Table of maximum zone-centre phonon frequency without LO shift, formation energy, minimum optical phonon frequency and mean nearest-neighbour distance for crystals of space group I4/mmm

This table gathers calculated maximum zone-centre phonon frequency without LO shift, formation energy, minimum optical phonon frequency and mean nearest-neighbour distance for 11 crystals of space group I4/mmm. The calculations were done in SevenNet 0.13.0 with SevenNet-l3i5.

| crystal | max. phonon at Γ, no LO shift (cm⁻¹) | formation energy (eV/atom) | min. optical phonon at Γ (cm⁻¹) | mean nearest-neighbour distance (Å) |
|---|---|---|---|---|
| SnPb4Se5 | 134.5 | -0.542 | -57.45 | 3.076 |
| Hf2Ag | 147.0 | -0.124 | 92.87 | 3.024 |
| AlPd7 | 219.5 | -0.335 | 89.73 | 2.742 |
| Sr4P2O | 355.2 | -1.550 | 27.50 | 2.708 |
| Al6Co | 347.9 | -0.206 | 45.07 | 2.664 |
| YAu2P2 | 341.0 | -0.464 | -56.60 | 2.602 |
| Mg4Sb2O | 494.2 | -0.967 | 75.29 | 2.394 |
| Zr2TiN2O | 565.2 | -1.891 | 109.03 | 2.225 |
| Mg2ScPO2 | 452.7 | -2.124 | -109.22 | 2.168 |
| RuPb2O4 | 557.0 | -0.947 | -68.38 | 2.141 |
| Zr2N2O | 726.9 | -2.064 | 157.81 | 2.062 |

The highest maximum zone-centre phonon frequency without LO shift belongs to Zr2N2O (726.9 cm⁻¹). The lowest maximum zone-centre phonon frequency without LO shift belongs to SnPb4Se5 (134.5 cm⁻¹). Crystals with a larger mean nearest-neighbour distance mostly have a lower maximum zone-centre phonon frequency without LO shift. Sr4P2O and YAu2P2 go against this. Although Sr4P2O has the larger mean nearest-neighbour distance of the two, 2.708 Å against 2.602 Å, its maximum zone-centre phonon frequency without LO shift is higher, 355.2 cm⁻¹ against 341.0 cm⁻¹. The mean maximum zone-centre phonon frequency without LO shift is 525.2 cm⁻¹ for the 6 crystals that contain oxygen and 238.0 cm⁻¹ for those that do not.

When a phonon frequency in this table has a minus sign, it is an imaginary frequency. That is a sign that the structure, as given, is not stable.